Calculated values of surface energy and mean nearest-neighbour distance are given below for 11 films with (11-20) faces that contain tellurium. All calculations were performed with PET-OMat-S in UPET.

| crystal | crystal structure | film | surface energy (J/m²) | mean nearest-neighbour distance (Å) |
|---|---|---|---|---|
| PtTeS(11-20) | P3m1 | 7.7 Å | 0.824 | 2.4559 |
| Mg3Te2S(11-20) | P-3m1 | 6.0 Å | 0.589 | 2.7345 |
| NiTe2(11-20) | CdI2 type | 9.6 Å | 0.559 | 2.5038 |
| Pb5TeS4(11-20) | R-3m | 6.5 Å | 0.483 | 2.7685 |
| PbTe(11-20) | NiAs type | 6.7 Å | 0.373 | 3.1900 |
| AuGe2SbTe5(11-20) | P3m1 | 6.5 Å | 0.251 | 2.7507 |
| Mn3Cd2Te5(11-20) | R3m | 9.0 Å | 0.245 | 2.7272 |
| Na6SiTe(11-20) | P-6m2 | 13.3 Å | 0.245 | 3.0112 |
| Zn2TeS(11-20) | R3m | 6.1 Å | 0.227 | 2.3903 |
| Zn3Cd2Te2S3(11-20) | R3m | 8.4 Å | 0.118 | 2.4594 |
| InAuTeSe(11-20) | R3m | 4.5 Å | 0.048 | 2.6055 |

The highest surface energy in the table is found for PtTeS(11-20) (0.824 J/m²), the lowest for InAuTeSe(11-20) (0.048 J/m²). No consistent tendency links the surface energy to the mean nearest-neighbour distance among the listed crystals.